Listed below are 13 crystals of three elements, each with its band gap and effective electron mass as calculated with PBE in VASP 6.6.1. Band gaps calculated with PBE are usually smaller than measured ones.

\begin{tabular}{lrrr}
\hline
crystal & structure & band gap (eV) & electron mass (mₑ) \\
\hline
Al2InSb3 & P3m1 & 0.44 & 0.037 \\
Zn3Cd4Te7 & Imm2 & 0.66 & 0.061 \\
Cu2HgI4 & I-42m & 0.57 & 0.183 \\
Zn2SiO4 & I4/mmm & 1.43 & 0.277 \\
Cd5PbS6 & Cm & 1.03 & 0.303 \\
B5P3N2 & Imm2 & 0.61 & 0.339 \\
TiSn2N4 & I-42d & 1.29 & 0.449 \\
BaSr3F8 & Pm-3m & 6.51 & 0.518 \\
Li3SbO4 & Pmn2\_1 & 2.73 & 0.542 \\
Li3TaO4 & Pmn2\_1 & 5.25 & 0.672 \\
GePbCl4 & Pmn2\_1 & 2.82 & 0.718 \\
Si3SnO8 & R3m & 3.06 & 0.749 \\
LaLuO3 & P-3m1 & 3.27 & 1.614 \\
\hline
\end{tabular}

In general, a larger effective electron mass goes together with a larger band gap, though not in every case. One exception is GePbCl4: its effective electron mass is larger than that of BaSr3F8 (0.718 mₑ against 0.518 mₑ), yet its band gap, 2.82 eV, is smaller than that of BaSr3F8, 6.51 eV.

A further exception is found for B5P3N2 and Zn2SiO4. B5P3N2 has the larger effective electron mass (0.339 mₑ against 0.277 mₑ), yet its band gap of 0.61 eV is smaller than the 1.43 eV of Zn2SiO4. The effective electron mass ranges from 0.037 mₑ for Al2InSb3 to 1.614 mₑ for LaLuO3. Splitting the table, the 5 crystals that contain oxygen average 0.771 mₑ in effective electron mass, and the rest 0.326 mₑ.